Listed below are 10 crystals of three elements together with their mean nearest-neighbour distance and density. These quantities were computed with PBE, and the calculations were run in Quantum ESPRESSO. Unlike the other quantities, the mean atomic mass is determined by the formula alone and was not calculated.

```
crystal             mean nearest-neighbour distance (Å)  mean atomic mass (u)  density (g/cm³)
Be3AsP (Pmm2)                                     2.226                  26.6            3.163
K4Sb2O5 (Amm2)                                    2.246                  43.6            3.339
Li2AlPd (F-43m)                                   2.643                  36.8            4.303
Al5Ni2Cu3 (P4/mmm)                                2.533                  44.3            5.752
La2ZnAg (P4/mmm)                                  3.271                 112.8            6.842
ZrTiCu2 (P4/mmm)                                  2.688                  66.5            6.925
Nb3V3Fe2 (R3m)                                    2.594                  67.9            7.911
TaAlN (P4/nmm)                                    2.321                  74.0            9.210
Zr2Hf3N5 (Immm)                                   2.270                  78.8           11.015
LaPt2B (P6_222)                                   2.373                 135.0           12.527
```

The density and the mean atomic mass vary largely in the same direction: a higher density usually coincides with a higher mean atomic mass. A counterexample is provided by Nb3V3Fe2 and La2ZnAg. With a density of 7.911 g/cm³, Nb3V3Fe2 exceeds the 6.842 g/cm³ of La2ZnAg in this respect, yet its mean atomic mass is lower: 67.9 u, as opposed to 112.8 u for La2ZnAg. The volume per atom of La2ZnAg is 27.37 Å³, whereas that of Nb3V3Fe2 is 14.25 Å³. Because density is the mean atomic mass divided by this volume, the more spacious arrangement of La2ZnAg makes it the less dense crystal even though its atoms are heavier. The values of the density span the interval between 3.163 g/cm³, found for Be3AsP, and 12.527 g/cm³, found for LaPt2B. La2ZnAg and ZrTiCu2 have nearly the same density, 6.842 g/cm³ and 6.925 g/cm³, yet their mean atomic masses differ clearly, at 112.8 u and 66.5 u. With PBE, computed volumes tend to exceed the measured ones slightly, which makes the densities slightly too low.